## Table of volume per atom and minimum direct gap: crystals that contain silicon

This table holds calculated volume per atom and minimum direct gap for 13 crystals that contain silicon. The method was r2SCAN, and the program was VASP 6.6.1.

| crystal | volume per atom (Å³) | minimum direct gap (eV) |
|---|---|---|
| TiCd2SiO6 (Fm-3m) | 10.20 | 1.2 |
| ZnCdSiGeO6 (R3) | 10.23 | 3.4 |
| Cd2SiO4 (I4/mmm) | 10.51 | 2.6 |
| TiSi7C8 (P3m1) | 10.67 | 1.4 |
| Zr3Si2O10 (C2/m) | 11.71 | 3.4 |
| Y3Si6N11 (P4bm) | 11.88 | 3.5 |
| In2Si2O7 (C2/m) | 12.03 | 3.6 |
| SiO2 (P1) | 17.06 | 6.5 |
| SiO2 (I-4m2) | 20.93 | 6.6 |
| Si14GePb (P-4m2) | 21.21 | 0.2 |
| SiGe2 (I4_1/amd) | 21.87 | 0.7 |
| SiGe7 (P-4m2) | 22.39 | 0.7 |
| HfSiO4 (Pmma) | 22.59 | 4.8 |

Volume per atom ranges from 10.20 Å³ for TiCd2SiO6 to 22.59 Å³ for HfSiO4. Knowing the minimum direct gap of a crystal here says little about its volume per atom. The 3 crystals that contain cadmium have a mean volume per atom of 10.31 Å³, the others one of 17.23 Å³.